Using PBE as implemented in SIESTA 5.4.2, the surface energy, work function and density of states near the Fermi level of 8 films that contain lanthanum were calculated. The results are shown below.

```
crystal          crystal structure    film  surface energy (J/m²)  work function (eV)  DOS within 0.2 eV of the Fermi level (states/eV per atom)
LaCo2B2(100)                I4/mmm   7.1 Å                    2.3               3.651                                                       0.78
LaAl3Au(100)                  I4mm   4.4 Å                    1.3               3.773                                                       0.60
La2InNi2(101)               P4/mbm   5.2 Å                    1.1               1.901                                                       0.92
LaScSi(100)                 I4/mmm   4.3 Å                    1.1               1.742                                                       1.27
LaMgHg2(110)               Heusler   7.9 Å                    1.0               2.598                                                       0.82
La3ScIn2(10-10)              P-3m1   9.6 Å                    0.9               2.721                                                       1.16
SrLaBi(100)                 I4/mmm   9.8 Å                    0.7               1.732                                                       0.97
LaIn3(111)              Cu3Au type  11.1 Å                    0.7               3.295                                                       0.52
```

Of all entries, LaIn3(111) has the lowest density of states near the Fermi level at 0.52 states/eV per atom, and LaScSi(100) the highest at 1.27 states/eV per atom. The density of states near the Fermi level and the work function tend to move in opposite directions: a higher density of states near the Fermi level usually comes with a smaller work function. Not every pair follows the pattern. For La3ScIn2(10-10) and La2InNi2(101), the densities of states near the Fermi level are 1.16 states/eV per atom and 0.92 states/eV per atom, so La3ScIn2(10-10) has the higher density of states near the Fermi level, yet the work functions are 2.721 eV and 1.901 eV, and the work function of La3ScIn2(10-10) is the larger one.